### Table of calculated mean nearest-neighbour distance, surface energy and density of states near the Fermi level: films with (001) faces

The table reports mean nearest-neighbour distance, surface energy and density of states near the Fermi level for 8 films with (001) faces. These values were not measured but calculated, with LDA in CP2K.

| crystal | crystal structure | film | mean nearest-neighbour distance (Å) | surface energy (J/m²) | DOS within 0.2 eV of the Fermi level (states/eV per atom) |
|---|---|---|---|---|---|
| CdO(001) | rock salt | 21.2 Å | 2.33 | 0.9 | 0.23 |
| GeSb(001) | rock salt | 5.7 Å | 2.69 | 0.3 | 0.37 |
| TiN(001) | rock salt | 10.6 Å | 2.04 | 1.8 | 0.40 |
| NiSi(001) | P2_13 | 4.5 Å | 2.24 | 1.3 | 0.41 |
| MnSe(001) | rock salt | 12.8 Å | 2.57 | 0.6 | 0.59 |
| CoB(001) | Pnma | 5.8 Å | 1.87 | 3.8 | 0.83 |
| Ni(001) | fcc | 3.5 Å | 2.35 | 2.9 | 1.68 |
| Ni2Cu3(001) | C2/m | 3.9 Å | 2.37 | 3.0 | 1.75 |

In most cases, the density of states near the Fermi level is higher where the surface energy is higher. One deviation is seen for TiN(001) compared with MnSe(001): the surface energy is higher for TiN(001) (1.8 J/m²) than for MnSe(001) (0.6 J/m²), whereas the density of states near the Fermi level of TiN(001) (0.40 states/eV per atom) is lower than that of MnSe(001) (0.59 states/eV per atom).